### Band gap and volume per atom for a set of crystals that contain barium

The table covers 12 crystals that contain barium. Their band gap and volume per atom were not measured but calculated, using PBEsol as implemented in VASP.

| crystal | band gap (eV) | volume per atom (Å³) |
|---|---|---|
| BaPb (Cmcm) | 0.0 | 40.3 |
| K2BaS2 (P-3m1) | 2.7 | 31.7 |
| BaTi2Sb2S (P4/mmm) | 0.0 | 23.8 |
| BaZnO2 (R-3m) | 2.4 | 21.7 |
| Ba4Pd8Sb4PN3 (I4mm) | 0.0 | 21.1 |
| BaLi9Co2 (P6/mmm) | 0.0 | 18.4 |
| BaAl9Ni2 (P6/mmm) | 0.0 | 17.7 |
| BaSrZrHfO6 (P4mm) | 3.3 | 14.2 |
| BaCaZrNbO6 (Cm) | 0.0 | 13.7 |
| BaGeO3 (cubic perovskite) | 0.0 | 12.1 |
| Ba3Sr5Ti8O24 (P4/mmm) | 1.8 | 12.1 |
| BaYCoCuO5 (P4mm) | 0.0 | 12.0 |

The volume per atom and the band gap showed no clear relation in this table. Although Ba3Sr5Ti8O24 and BaYCoCuO5 were close in volume per atom, at 12.1 Å³ and 12.0 Å³, their band gaps of 1.8 eV and 0.0 eV were clearly apart.

These calculations did not show whether all of these crystals can be made, and some of them exist only on paper.